**Calculated electron affinity and band gap of films with (11-20) faces**

Calculations with WC in GPAW give the electron affinity and band gap of 17 films with (11-20) faces, collected in the table. Before the calculations, each crystal structure was relaxed with PBE.

| crystal | crystal structure | film | electron affinity (eV) | band gap (eV) |
|---|---|---|---|---|
| Li2HfF6(11-20) | P-31m | 10.1 Å | 2.9 | 4.48 |
| LiNbO3(11-20) | R3c | 10.4 Å | 3.6 | 3.10 |
| CsRbH2(11-20) | R-3m | 11.0 Å | 1.0 | 2.02 |
| GaAlN2(11-20) | R3m | 6.3 Å | 3.8 | 1.98 |
| ZnTe(11-20) | wurtzite | 8.7 Å | 3.5 | 1.95 |
| Ga3AlN4(11-20) | P3m1 | 8.0 Å | 4.0 | 1.81 |
| Ga3SbAsP(11-20) | P3m1 | 4.1 Å | 3.8 | 1.41 |
| Cd2HgSeS2(11-20) | P3m1 | 8.6 Å | 4.6 | 1.16 |
| GaP(11-20) | wurtzite | 5.8 Å | 4.5 | 1.14 |
| SnPb2SeS2(11-20) | P3m1 | 8.5 Å | 3.3 | 1.01 |
| Al3SbAs2(11-20) | P3m1 | 8.3 Å | 4.1 | 0.93 |
| In2PN(11-20) | P3m1 | 5.8 Å | 4.6 | 0.54 |
| In2CS(11-20) | R3m | 7.7 Å | 4.4 | 0.52 |
| GaInAsN(11-20) | R3m | 7.6 Å | 4.5 | 0.51 |
| Ga2SbAs(11-20) | R3m | 10.6 Å | 4.2 | 0.46 |
| CdSiN2(11-20) | R3m | 9.5 Å | 4.8 | 0.33 |
| GaInSbAs(11-20) | R3m | 6.6 Å | 4.5 | 0.23 |

With 4.48 eV, Li2HfF6(11-20) shows the largest band gap. GaInSbAs(11-20) shows the smallest, with 0.23 eV. In most cases, the electron affinity is smaller where the band gap is larger. Compared with Ga2SbAs(11-20), Cd2HgSeS2(11-20) has a larger band gap, 1.16 eV against 0.46 eV, and nevertheless a larger electron affinity, 4.6 eV against 4.2 eV. For the 4 crystals that contain indium, the band gap averages 0.45 eV, compared with 1.68 eV for the rest.